### Table of maximum gap near the Fermi level and defect formation energy for oxygen interstitials

For 19 oxygen interstitials, we calculated the maximum gap near the Fermi level and defect formation energy with PBEsol in GPAW, and the results are collected below.

```
crystal,crystal structure,defect,max. gap near the Fermi level (eV),defect formation energy (eV)
Cd2SnO4,Pbam,"O interstitial, cell of 29 atoms",0.24,1.6
NbCoSn,I-4m2,"O interstitial, −1.5% biaxial strain in the (001) plane, cell of 25 atoms",0.27,-0.4
RuAs2,Pnnm,"O interstitial, cell of 25 atoms",0.29,0.5
Pb3Te2S,I4/mmm,"O interstitial, cell of 31 atoms",0.52,0.6
PtSnS4,Imma,"O interstitial, cell of 25 atoms",0.60,-0.9
CdSe2,Pa-3,"O interstitial, cell of 25 atoms",0.62,-0.3
Zn2TeSe,Cm,"O interstitial, −1.5% biaxial strain in the (11-20) plane, cell of 33 atoms",0.62,-0.2
MgMnO2,P2_1/m,"O interstitial, cell of 33 atoms",0.75,1.9
ZnTe,wurtzite,"O interstitial, cell of 37 atoms",1.30,-0.4
SiSn3O8,Cmmm,"O interstitial, cell of 25 atoms",1.47,2.0
BaSrTi2O6,Cm,"O interstitial, cell of 31 atoms",1.90,1.6
Ta2NbSbO10,Cm,"O interstitial, cell of 29 atoms",2.27,0.5
CaBrF,P4/nmm,"O interstitial, cell of 25 atoms",2.45,0.6
Y2TaNbO8,C2,"O interstitial, cell of 25 atoms",3.25,1.3
Si3N4,I-43d,"O interstitial, cell of 29 atoms",3.25,2.0
SiGeO4,C222_1,"O interstitial, cell of 25 atoms",3.30,1.7
C,diamond,"O interstitial, cell of 33 atoms",3.75,7.6
CaF2,Pnma,"O interstitial, cell of 25 atoms",3.96,3.0
Hf2SiGeO8,I-4,"O interstitial, cell of 25 atoms",4.46,2.4
```

- Crystals with a larger maximum gap near the Fermi level mostly show a higher defect formation energy as well, with some exceptions.
- This does not hold for the O interstitial in ZnTe and the O interstitial in Cd2SnO4. The maximum gap near the Fermi level of the O interstitial in ZnTe is larger (1.30 eV against 0.24 eV), but its defect formation energy of −0.4 eV is lower than the 1.6 eV of the O interstitial in Cd2SnO4.
- The maximum gap near the Fermi level is largest for the O interstitial in Hf2SiGeO8 and smallest for the O interstitial in Cd2SnO4, at 4.46 eV and 0.24 eV respectively.
- Averaged over the 4 entries that contain silicon, the maximum gap near the Fermi level comes to 3.12 eV, against 1.52 eV for the remaining crystals.

These are neutral defects. Their energies assume that atoms are exchanged with the pure elements.